# Crystals of space group P-6m2: volume per atom and density

The following table contains calculated values of volume per atom and density for 17 crystals of space group P-6m2. The calculations were carried out in UPET with PET-OMat-S. The column of mean atomic mass was not produced by the calculations. It is simply worked out from the formula.

| crystal | volume per atom (Å³) | density (g/cm³) | mean atomic mass (u) |
|---|---|---|---|
| Pt4SiGe | 15.60 | 15.6 | 147 |
| Y2Mg3In3 | 27.83 | 4.4 | 74 |
| TiMoN2 | 9.92 | 7.2 | 43 |
| Mn4Sb3As | 19.12 | 7.2 | 82 |
| Y2MgSnS6 | 24.67 | 3.5 | 51 |
| Ta2VN3 | 10.24 | 12.3 | 76 |
| Zr3CN2 | 12.48 | 7.0 | 52 |
| LaIr3SiGe | 17.55 | 12.9 | 136 |
| VCo2MoP4 | 12.98 | 6.2 | 49 |
| TiCo6Si5Ge | 11.95 | 6.6 | 47 |
| NiCu | 11.23 | 9.0 | 61 |
| InAu4Ge | 19.20 | 14.1 | 163 |
| Be4CuAs3 | 14.74 | 4.6 | 41 |
| Ni3Pd | 12.13 | 9.7 | 71 |
| NbMoN2 | 10.47 | 8.6 | 54 |
| Nb4CN3 | 11.35 | 7.8 | 53 |
| Y2MgTiS6 | 23.56 | 3.1 | 44 |

Of all crystals in the table, Pt4SiGe has the highest density, 15.6 g/cm³, while Y2MgTiS6 has the lowest density, 3.1 g/cm³. A higher mean atomic mass mostly goes with a higher density in this table, but not in every case. The trend does not hold everywhere. Compared with TiMoN2, Y2Mg3In3 has a higher mean atomic mass (74 u against 43 u), but its density is lower (4.4 g/cm³ against 7.2 g/cm³). Heavier atoms are found in Y2Mg3In3 than in TiMoN2, and still Y2Mg3In3 has the lower density. The larger volume per atom accounts for this: 27.83 Å³ in Y2Mg3In3, against 9.92 Å³ in TiMoN2. The 3 crystals that contain yttrium have a mean density of 3.7 g/cm³. For the others, a mean of 9.2 g/cm³ is found.